### Crystals that contain titanium: band gap and density

The table gives calculated values of the band gap and density for 8 crystals that contain titanium. The calculations were done in the unnamed code with PBE0. It should be said that the mean atomic mass is taken from the formula and not from the calculations.

```
crystal,band gap (eV),mean atomic mass (u),density (g/cm³)
TiSn3O8 (C222),5.271,44,5.7
TiNiGe (half-Heusler),1.529,60,6.8
HfTi3O8 (Immm),4.350,38,5.7
CaTiO3 (R-3),6.255,27,3.7
Hf3TiO8 (Immm),5.082,59,8.2
TiO2 (I4_1/amd),4.454,27,3.9
HfTiO4 (I4_1md),4.801,48,7.0
TiSnO4 (I-4m2),4.782,38,5.1
```

Hf3TiO8 has the highest density in the table (8.2 g/cm³), while the lowest density belongs to CaTiO3 (3.7 g/cm³). As a rough trend, the density is higher for crystals whose mean atomic mass is higher. TiNiGe and Hf3TiO8 go against this tendency. TiNiGe has the higher mean atomic mass of the two (60 u against 59 u), but its density (6.8 g/cm³) is lower than that of Hf3TiO8 (8.2 g/cm³). Although the atoms of TiNiGe are heavier, it is the less dense of the two because they take up more room, with a volume per atom of 14.644 Å³ compared with 11.999 Å³ for Hf3TiO8. Density is the mean atomic mass divided by the volume per atom, so the larger volume explains the result. The mean density is 7.0 g/cm³ for the 3 crystals that contain hafnium and 5.0 g/cm³ for the others.